### Results: mean nearest-neighbour distance and elastic constant C12 of crystals that contain sodium

The values of mean nearest-neighbour distance and elastic constant C12 shown here for 8 crystals that contain sodium come from PET-OMat-S calculations carried out in UPET.

| crystal | structure | mean nearest-neighbour distance (Å) | C12 (GPa) |
|---|---|---|---|
| Na2PbPN | P4/mmm | 2.5101 | 3.61 |
| RbK3Na4Se4 | P-43m | 3.1939 | 11.71 |
| Na4PdPt | R-3m | 2.9542 | 16.17 |
| Na6SiTe | P-6m2 | 2.9680 | 17.92 |
| BaNa2IN | P4/mmm | 2.7672 | 21.29 |
| Na3BiO4 | I-42m | 2.1558 | 34.35 |
| NaZnH3 | cubic perovskite | 1.9950 | 34.94 |
| NaLiTa3MnO8 | R3m | 2.0652 | 218.98 |

The elastic constant C12 is highest for NaLiTa3MnO8 and lowest for Na2PbPN, at 218.98 GPa and 3.61 GPa respectively. Broadly speaking, crystals whose mean nearest-neighbour distance is larger mostly have a lower elastic constant C12. Comparing Na6SiTe and Na2PbPN shows an exception. The mean nearest-neighbour distance is larger for Na6SiTe (2.9680 Å) than for Na2PbPN (2.5101 Å). The elastic constant C12, however, is higher for Na6SiTe (17.92 GPa) than for Na2PbPN (3.61 GPa).